This table holds band gap on the k-point mesh, lattice parameter a, formation energy and maximum atomic spin moment for 9 crystals of space group P-31m. The values come from PBE+U calculations run in VASP. Zero stands for any gap under 0.1 eV.

| crystal | gap on the k-point mesh (eV) | a (Å) | formation energy (eV/atom) | max. spin moment of an atom (μB) |
|---|---|---|---|---|
| Rb2Fe2Si2O7 | 0.2 | 5.272 | -2.248 | 3.8 |
| Mn2Ag5O6 | 0.0 | 5.626 | -0.992 | 3.9 |
| Mn2Au5O6 | 0.0 | 5.729 | -0.824 | 4.1 |
| Na3Mn2Ag2O6 | 0.0 | 5.612 | -1.257 | 3.8 |
| Cs2Mn2In2O7 | 0.0 | 5.624 | -1.787 | 4.1 |
| K2Fe4O7 | 2.5 | 5.270 | -1.768 | 4.2 |
| K2Mn4O7 | 0.0 | 5.268 | -1.930 | 4.5 |
| Mn2Cu5O6 | 0.0 | 5.405 | -1.195 | 4.1 |
| Na3LiMn2O6 | 1.8 | 5.102 | -1.958 | 3.2 |

The formation energy ranges from -2.248 eV/atom for Rb2Fe2Si2O7 up to -0.824 eV/atom for Mn2Au5O6. The lattice parameter a and the formation energy tend to rise together: a larger lattice parameter a usually comes with a higher formation energy. Compare Rb2Fe2Si2O7 with K2Mn4O7. With 5.272 Å, Rb2Fe2Si2O7 has a larger lattice parameter a than K2Mn4O7 (5.268 Å), and still its formation energy of -2.248 eV/atom is lower than that of K2Mn4O7, which is -1.930 eV/atom. Compare Mn2Ag5O6 and Cs2Mn2In2O7. Their lattice parameters a are nearly equal (5.626 Å against 5.624 Å), yet the formation energy of Mn2Ag5O6 is -0.992 eV/atom and that of Cs2Mn2In2O7 is -1.787 eV/atom.